## Band gap and lattice parameter a of selected crystals with the cubic perovskite structure that contain oxygen

The following table summarizes calculated band gap and lattice parameter a for 6 crystals with the cubic perovskite structure that contain oxygen. The calculations employed BLYP as implemented in VASP 6.6.1. The mean atomic mass is fixed by the chemical formula and therefore does not depend on the calculations.

| crystal | band gap (eV) | a (Å) | mean atomic mass (u) |
|---|---|---|---|
| SnPbO3 | 0.633 | 4.169 | 75 |
| BaZrO3 | 3.123 | 4.280 | 55 |
| BaSnO3 | 0.000 | 4.242 | 61 |
| PbTiO3 | 1.670 | 4.005 | 61 |
| KTaO3 | 2.087 | 4.065 | 54 |
| BaTaO3 | 0.000 | 4.179 | 73 |

The lattice parameter a ranges from 4.005 Å for PbTiO3 to 4.280 Å for BaZrO3. Within this table, no clear relation between the lattice parameter a and the band gap is apparent. For the 3 entries that contain barium, the mean lattice parameter a amounts to 4.234 Å, as against 4.080 Å for the rest.